What the table holds is the linear thermal expansion coefficient at 300 K, Young's modulus and formation energy of 6 crystals of space group P4/mmm, and every value comes from a PET-OMAD-S calculation run in UPET.

| crystal | linear thermal expansion at 300 K (×10⁻⁶/K) | Young's modulus (GPa) | formation energy (eV/atom) |
|---|---|---|---|
| CuAu | 17.0 | 112.17 | -0.059 |
| Ti2CuRu | 11.2 | 172.55 | -0.369 |
| VWSi4 | 7.7 | 363.00 | -0.494 |
| AlCuRh2 | 10.6 | 216.10 | -0.516 |
| TaNbC2 | 6.9 | 367.07 | -0.661 |
| Na2BrCl | 43.0 | 33.98 | -1.737 |

Nothing in the table has a linear thermal expansion coefficient at 300 K above that of Na2BrCl, 43.0 ×10⁻⁶/K, or below that of TaNbC2, 6.9 ×10⁻⁶/K. Sort the crystals by Young's modulus and by linear thermal expansion coefficient at 300 K, and the two orders come out exactly reversed, with no exceptions.